Listed here are 8 point defects in crystals that contain iron, each with its maximum shift of a host atom, maximum atomic spin moment and defect formation energy as calculated in VASP at the PBEsol level.

```
crystal  crystal structure                                                                     defect  max. shift of a host atom (Å)  max. spin moment of an atom (μB)  defect formation energy (eV)
Mg3FeF8               Cmmm                                  F vacancy (site 3 of 3), cell of 23 atoms                          0.289                              3.57                           5.8
FePt                P4/mmm                                           H interstitial, cell of 33 atoms                          0.046                              2.81                           0.3
Fe6CoPt             P4/mmm                                               Co vacancy, cell of 31 atoms                          0.065                              2.75                           1.9
AlFeCo2            Heusler                                        Fe-on-Al antisite, cell of 32 atoms                          0.034                              2.74                           1.4
KFeSe2                C2/c                                               Fe vacancy, cell of 31 atoms                          0.695                              2.69                           2.1
AlFe3H               Pm-3m                                                H vacancy, cell of 39 atoms                          0.044                              2.17                           0.2
FeN                  I-4m2  H interstitial, +2.4% biaxial strain in the (001) plane, cell of 33 atoms                          0.985                              1.74                           0.3
AlFe2Mo             I4/mmm                                               Al vacancy, cell of 31 atoms                          0.046                              0.89                           3.3
```

The maximum atomic spin moment ranges from 0.89 μB for the Al vacancy in AlFe2Mo up to 3.57 μB for the F vacancy in Mg3FeF8. We could not find any clear connection between the maximum atomic spin moment and the defect formation energy in these crystals. For the 3 crystals that contain aluminium, the maximum atomic spin moment averages 1.93 μB, whereas the other crystals come to 2.71 μB on average.